Below you will find 20 crystals that contain silicon, each with its minimum direct gap, volume per atom and density as calculated in the unnamed plane-wave code with r2SCAN.

| crystal | structure | minimum direct gap (eV) | volume per atom (Å³) | density (g/cm³) |
|---|---|---|---|---|
| SiGe15 | P3m1 | 0.15 | 22.6 | 5.13 |
| Si3P4 | P6_3/m | 0.20 | 21.5 | 2.30 |
| SiGe5 | P-3m1 | 0.56 | 22.3 | 4.86 |
| Si7Ge | P-43m | 0.59 | 20.4 | 2.73 |
| MoSi2 | P6_222 | 0.69 | 13.3 | 6.33 |
| Si3Ge11 | Cm | 1.08 | 22.2 | 4.73 |
| CdSiAs2 | I-42d | 1.09 | 23.9 | 5.03 |
| SiC | C2/m | 1.24 | 10.8 | 3.08 |
| ZnCu2SiSeS3 | Cm | 1.44 | 18.6 | 4.41 |
| MgCu2SiSe3S | Cm | 1.46 | 21.0 | 4.43 |
| CdAg2SiS4 | I-42m | 1.56 | 22.3 | 4.51 |
| SiGeSnN4 | P2_1/m | 2.28 | 13.0 | 5.04 |
| Zn4SiSnO8 | I-4 | 2.41 | 12.3 | 5.16 |
| ZrHfSi2O8 | C2/m | 3.24 | 12.7 | 4.93 |
| La2Si3N4O3 | P-42_1m | 3.63 | 13.0 | 4.97 |
| Ba2SiO4 | I4/mmm | 3.69 | 14.0 | 6.22 |
| Mg2SiO4 | spinel | 5.97 | 9.4 | 3.57 |
| SiO2 | P4_12_12 | 6.34 | 14.3 | 2.32 |
| MgSiO3 | R-3 | 7.21 | 8.8 | 3.81 |
| SiC3O8 | C2 | 7.60 | 8.6 | 3.09 |

The volume per atom and the minimum direct gap mostly move in opposite directions here, with a larger volume per atom usually meaning a smaller minimum direct gap. The tendency does not hold for SiO2 and SiC. Although SiO2 has a larger volume per atom (14.3 Å³ against 10.8 Å³), its minimum direct gap (6.34 eV) is larger than that of SiC (1.24 eV).